The minimum direct gap and ionisation energy of 9 films with (10-10) faces have been calculated with HSE06@PBE, using GPAW. The results are collected in the following table. The structures used here had been relaxed beforehand with PBEsol.

```
crystal	crystal structure	film	minimum direct gap (eV)	ionisation energy (eV)
MgO(10-10)	–	14 Å, Mg at the surface	4.63	6.8
ZnSe(10-10)	wurtzite	3.5 Å	3.30	6.4
MgTe(10-10)	wurtzite	4.0 Å	3.63	6.3
CdSe(10-10)	wurtzite	18.7 Å	1.75	6.2
Al3In3SbAs3P2(10-10)	P31m	6.2 Å	1.84	5.7
ZnTe(10-10)	P6_3mc	7.4 Å	2.29	5.6
Ga3As2P(10-10)	P6_3mc	10.2 Å	1.70	5.3
Ga5InAs6(10-10)	P31m	18.2 Å	1.45	5.2
SiGe(10-10)	wurtzite	13.6 Å, H-capped	1.34	4.7
```

For MgO(10-10) an ionisation energy of 6.8 eV was obtained, the highest in the set, and for SiGe(10-10) one of 4.7 eV, the lowest. A tendency is seen for the ionisation energy to rise with the minimum direct gap: a larger minimum direct gap mostly goes with a higher ionisation energy. Against the trend, a larger minimum direct gap is found for ZnTe(10-10) than for CdSe(10-10) (2.29 eV and 1.75 eV), whereas the ionisation energy of ZnTe(10-10) is lower: 5.6 eV, compared with 6.2 eV. Averaged over the 3 crystals that contain arsenic, the ionisation energy is 5.4 eV, while the remaining crystals average 6.0 eV.